### Calculated density and volume per atom for crystals that contain gallium

The data set contains 13 crystals that contain gallium. For each, the density and volume per atom were calculated with SevenNet-l3i5, using SevenNet.

```
crystal             density (g/cm³)  volume per atom (Å³)
AlGaAg2Se4 (Ama2)              5.03                25.939
Ga2InBi3 (P3m1)                6.84                35.635
Ga2InAs3 (P3m1)                5.15                25.738
Ga2SbP (P3m1)                  4.88                24.840
Ga2SnO4 (Ama2)                 4.88                15.655
Al3Ga3AsP5 (Cm)                3.39                21.192
Ga2In2AsP3 (Pm)                4.59                24.294
YGa3Pt (I-4m2)                 8.78                18.659
Ga3Sb2As (I-4m2)               5.32                27.447
GaInBi2 (P4_2/nmc)             8.28                30.208
AlGa2As2P (Imm2)               4.25                22.600
GaCo2As (P2_1)                 8.64                12.609
GaInSbP (R3m)                  4.96                28.221
```

The density ranges from 3.39 g/cm³ for Al3Ga3AsP5 to 8.78 g/cm³ for YGa3Pt. These data do not suggest a clear dependence of the density on the volume per atom. To convert from atomic quantities, divide the mean atomic mass in u by the volume per atom in Å³ and multiply by 1.6605. The result is the density in g/cm³. The 5 crystals that contain phosphorus have a mean density of 4.41 g/cm³, compared with 6.62 g/cm³ for the others.